## Density of states near the Fermi level, work function and surface energy across films that contain aluminium

The density of states near the Fermi level, work function and surface energy in this table came from LDA calculations run in VASP, one for each of the 9 films that contain aluminium.

| crystal | crystal structure | film | DOS within 0.2 eV of the Fermi level (states/eV per atom) | work function (eV) | surface energy (J/m²) |
|---|---|---|---|---|---|
| VAlFeCo(110) | F-43m | 5.9 Å | 0.843 | 4.96 | 2.7 |
| AlRu(001) | P2_13 | 7.1 Å | 0.898 | 4.76 | 2.5 |
| AlCo(110) | CsCl type | 3.9 Å | 1.448 | 4.93 | 2.6 |
| Al2Cu(100) | I4/mcm | 5.9 Å | 0.402 | 4.71 | 1.5 |
| Al2CoNi(110) | P4/mmm | 11.9 Å | 0.569 | 5.02 | 2.1 |
| NbAlRu2(110) | P4/mmm | 4.3 Å | 0.911 | 4.81 | 2.6 |
| Al5Cu(001) | P2/m | 13.3 Å | 0.384 | 4.31 | 1.0 |
| MgAl2InSi2(100) | Pmn2_1 | 7.9 Å | 0.428 | 4.33 | 0.9 |
| Al3NiPd(11-20) | P3m1 | 8.1 Å | 0.387 | 4.84 | 1.8 |

Crystals whose density of states near the Fermi level was higher usually had a surface energy that was higher as well, with some exceptions. An exception we marked was MgAl2InSi2(100). Its density of states near the Fermi level of 0.428 states/eV per atom was higher than the 0.387 states/eV per atom of Al3NiPd(11-20), but its surface energy of 0.9 J/m² came out lower than the 1.8 J/m² of Al3NiPd(11-20).